# Computed volume per atom and band gap on the k-point mesh for crystals that contain oxygen

Here are 15 crystals that contain oxygen. We calculated their volume per atom and band gap on the k-point mesh with PBE+U, using VASP. Zero stands for any gap under 0.1 eV. Everything is calculated except the mean atomic mass. That one you read off the formula.

| crystal | structure | volume per atom (Å³) | gap on the k-point mesh (eV) | mean atomic mass (u) |
|---|---|---|---|---|
| NaTi2FeO6 | P4mm | 13.30 | 1.82 | 27.1 |
| MnAgRhO4 | Imma | 12.41 | 0.00 | 47.1 |
| MnFe3Co2O8 | R-3m | 11.05 | 0.00 | 33.5 |
| Sr2VRhO6 | Fm-3m | 12.04 | 0.23 | 42.5 |
| La3HfFe5O14 | P321 | 13.88 | 2.94 | 47.8 |
| Co5HgO8 | F-43m | 10.36 | 1.65 | 44.5 |
| Mn7SbO12 | Cm | 10.98 | 0.00 | 34.9 |
| Eu4Ti3O10 | I4/mmm | 12.92 | 0.27 | 53.6 |
| CrSeO5 | P4/n | 11.56 | 0.00 | 30.1 |
| FeReO4 | C2/m | 10.97 | 0.00 | 51.0 |
| SrFePO5 | C2 | 14.06 | 2.30 | 31.8 |
| Li3ZnNi4O8 | R-3m | 8.95 | 0.00 | 28.1 |
| Ba3MnHgO6 | R-3c | 16.34 | 1.81 | 69.4 |
| Zn4FeCo3O8 | Cm | 12.44 | 0.65 | 38.9 |
| Rb2KFeO3 | C2/m | 20.55 | 2.26 | 44.8 |

Average the band gap on the k-point mesh over the 7 crystals that contain iron. You get 1.42 eV. Over the rest, 0.49 eV. Put the volume per atom next to the band gap on the k-point mesh. Mostly, when one goes up, so does the other. But look at MnAgRhO4 and Co5HgO8. MnAgRhO4 has the larger volume per atom, 12.41 Å³ against 10.36 Å³. Yet its band gap on the k-point mesh is smaller: 0.00 eV against 1.65 eV.

Keep this in mind: some of these crystals exist only on paper. Calculations of this kind do not show which ones can be made.